**Calculated net spin moment per atom and band gap for crystals that contain oxygen**

I ran RPBE+U calculations in VASP for 13 crystals that contain oxygen, and the table gives the resulting net spin moment per atom and band gap. All structures had been relaxed with PBE first, and the calculations here were done on those. The mean atomic mass was derived from the formula rather than from the runs.

```
crystal	net moment per atom (μB)	band gap (eV)	mean atomic mass (u)
Gd2O3 (P-3m1)	2.8	3.9	72.50
LaGd3O6 (P3m1)	2.1	3.9	70.67
Gd2LuScO6 (P2_1/c)	1.4	4.7	63.04
LuCrO3 (Pnma)	0.6	2.5	54.99
GdScO3 (P3m1)	1.4	3.6	50.04
Nb2WMoO8 (C2/m)	0.1	0.0	49.47
TiIn3O6 (R3)	0.1	0.0	48.83
CoRh2O4 (spinel)	0.4	1.0	46.96
YCrO3 (Pnma)	0.6	2.5	37.78
Na2TiNiO4 (P2/m)	0.2	2.2	27.07
CoH2SeO5 (C2/c)	0.3	2.5	24.44
NiH2SeO5 (C2/c)	0.2	3.2	24.41
FeH2SeO5 (C2/c)	0.4	1.7	24.09
```

I split the table into the 4 crystals that contain gadolinium and the remainder. The mean net spin moment per atom was 1.9 μB for the first group and 0.3 μB for the second. Crystals with a larger net spin moment per atom mostly had a larger band gap as well. CoRh2O4 and NiH2SeO5 did not fit this. The net spin moment per atom of CoRh2O4 was larger (0.4 μB against 0.2 μB), but its band gap was smaller, 1.0 eV against 3.2 eV.